# Sheets that contain lead and their interlayer binding energy and band gap

For 7 sheets that contain lead, the interlayer binding energy and band gap were calculated with rev-vdW-DF2. The program used was VASP 6.6.1. The table below shows the results.

| crystal | form | binding energy of the two layers (J/m²) | band gap (eV) |
|---|---|---|---|
| PbCl2 | parallel, Cl over Cl | 0.082 | 3.00 |
| PbBr2 | parallel, Br over Br | 0.096 | 2.64 |
| PbSe | parallel, Pb over Se | 0.170 | 0.47 |
| PbBi2Te4 | parallel, Te over Te | 0.171 | 0.86 |
| SrPbPI | turned 180°, Pb over P | 0.259 | 0.00 |
| HgPbTe2 | parallel, Te over a hollow | 0.276 | 0.28 |
| PbSb2Te4 | parallel, Te over Sb | 0.306 | 0.49 |

As a rule of thumb for this table, the larger the band gap, the lower the interlayer binding energy. Not every pair of crystals follows it. PbSb2Te4 and SrPbPI do not follow this tendency. PbSb2Te4 has the larger band gap (0.49 eV against 0.00 eV), but its interlayer binding energy is higher (0.306 J/m² against 0.259 J/m²). The band gap is largest for PbCl2, at 3.00 eV, and smallest for SrPbPI, at 0.00 eV.